### Table of band gap and effective hole mass for crystals that contain magnesium

This page collects calculated band gap and effective hole mass for 6 crystals that contain magnesium. The calculations used PBEsol+D3 in GPAW 26.7.0. The crystal structures were relaxed beforehand with PBE. Mean atomic masses were not calculated. They were taken from the formulas.

\begin{tabular}{lrrrr}
\hline
crystal & structure & band gap (eV) & hole mass (mₑ) & mean atomic mass (u) \\
\hline
MgZnCdTe3 & P3m1 & 0.824 & 0.2 & 97.5 \\
MgZn2TeS2 & Imm2 & 0.991 & 0.6 & 57.8 \\
MgO & wurtzite & 3.201 & 0.8 & 20.2 \\
Mg3ZnSi2Ge2N8 & P1 & 2.892 & 1.3 & 28.2 \\
Mg2SiGeN4 & Pc & 3.162 & 1.5 & 25.7 \\
CaMgC4 & Cm & 1.982 & 4.7 & 18.7 \\
\hline
\end{tabular}

The largest effective hole mass in the table belongs to CaMgC4, at 4.7 mₑ. The smallest belongs to MgZnCdTe3, at 0.2 mₑ. A higher mean atomic mass mostly goes with a smaller effective hole mass here.

Mg3ZnSi2Ge2N8 and MgO go against this tendency. Mg3ZnSi2Ge2N8 has the higher mean atomic mass (28.2 u against 20.2 u), but its effective hole mass is larger (1.3 mₑ against 0.8 mₑ). Among the entries, 3 contain zinc. Their effective hole mass averages 0.7 mₑ, while the other crystals average 2.3 mₑ.